**Results for crystals of space group P4/nmm: elastic constant C11 and shear modulus**

This memo covers 12 crystals of space group P4/nmm. For each, elastic constant C11 and shear modulus were calculated with r2SCAN, using the unnamed plane-wave code.

```
crystal  C11 (GPa)  shear modulus (GPa)
NaAgTe       62.41                13.48
NaMgSb       68.84                17.86
LiMgBi       71.68                23.59
LiAlSi      101.19                25.33
ThPb2       103.41                15.92
ThSbTe      107.66                35.86
ThNCl       183.96                44.83
MoO3        296.52                72.93
ZrCoP2      298.51                90.06
HfNbN       357.01               119.88
MoSiGe      372.96               169.06
HfTaC2      570.55               223.01
```

- The elastic constant C11 ranges from 62.41 GPa for NaAgTe to 570.55 GPa for HfTaC2.
- The trend is positive. Crystals whose shear modulus is higher usually show a higher elastic constant C11.
- The trend fails for LiMgBi and ThPb2. Of the two, LiMgBi has the higher shear modulus, at 23.59 GPa against 15.92 GPa. Yet its elastic constant C11 of 71.68 GPa is lower than the 103.41 GPa of ThPb2.